Point defects in crystals that contain nitrogen and their maximum shift of a host atom, outward shift of the neighbours and defect formation energy

For 16 point defects in crystals that contain nitrogen, the maximum shift of a host atom, outward shift of the neighbours and defect formation energy were calculated with PBEsol, using the unnamed code. The results are given in the following table.

| crystal | crystal structure | defect | max. shift of a host atom (Å) | mean outward shift of neighbours (Å) | defect formation energy (eV) |
|---|---|---|---|---|---|
| Hf2CN | R-3m | N-on-C antisite, cell of 52 atoms | 0.02 | 0.01 | -1.7 |
| TiNbCN | C2/m | N-on-C antisite, cell of 32 atoms | 0.02 | 0.01 | -1.5 |
| Ga3InN4 | P6_3mc | Ga-on-In antisite, cell of 48 atoms | 0.15 | -0.15 | -1.2 |
| Zr3Ti4N7 | C2/m | Zr-on-Ti antisite (site 1 of 2), cell of 42 atoms | 0.07 | 0.06 | 0.0 |
| Zr3InN2 | P6_3/mmc | Zr-on-In antisite, cell of 36 atoms | 0.02 | 0.00 | 0.8 |
| TiW2CN2 | P-6m2 | W-on-Ti antisite, cell of 24 atoms | 0.02 | -0.01 | 2.2 |
| Ge3N4 | I-43d | N vacancy, cell of 27 atoms | 0.13 | -0.10 | 2.6 |
| Sc3InN4 | Cmmm | N vacancy (next to 1 In and 5 Sc), cell of 31 atoms | 0.22 | 0.05 | 3.1 |
| TiTaNb2N4 | P3m1 | Ti vacancy, +1.5% biaxial strain in the (0001) plane, cell of 31 atoms | 0.08 | 0.07 | 3.2 |
| TiTaCN | R3m | Ta vacancy, cell of 27 atoms | 0.14 | 0.05 | 3.2 |
| Sc3GeN2 | P6_3/mmc | Sc vacancy (3-fold site), cell of 35 atoms | 0.20 | 0.20 | 4.4 |
| Sc5InN6 | P2/m | In-on-Sc antisite (site 2 of 3), cell of 24 atoms | 0.07 | 0.06 | 4.7 |
| Sc3AlN4 | R-3m | Al vacancy, cell of 31 atoms | 0.12 | 0.12 | 8.2 |
| Al2GaIn3N6 | Cm | Al vacancy, cell of 35 atoms | 0.41 | 0.36 | 8.8 |
| ScInN2 | C2/m | Sc vacancy, cell of 31 atoms | 0.22 | 0.19 | 9.0 |
| Si2GeN4 | Pm | Ge vacancy (site 2 of 2), cell of 41 atoms | 0.20 | 0.01 | 9.4 |

On the whole, the maximum shift of a host atom increased with the defect formation energy, so that crystals with a higher defect formation energy mostly had a larger maximum shift of a host atom. A comparison of the In-on-Sc antisite in Sc5InN6 and the Ga-on-In antisite in Ga3InN4 gave a contrary result: the In-on-Sc antisite in Sc5InN6 had a higher defect formation energy (4.7 eV, against -1.2 eV for the Ga-on-In antisite in Ga3InN4), but its maximum shift of a host atom was smaller (0.07 Å, against 0.15 Å). Separating the 4 crystals that contain carbon from the others gave a mean maximum shift of a host atom of 0.05 Å for the former and 0.16 Å for the latter.

All defects were neutral. Their energies were given relative to the pure elements, with which atoms were exchanged.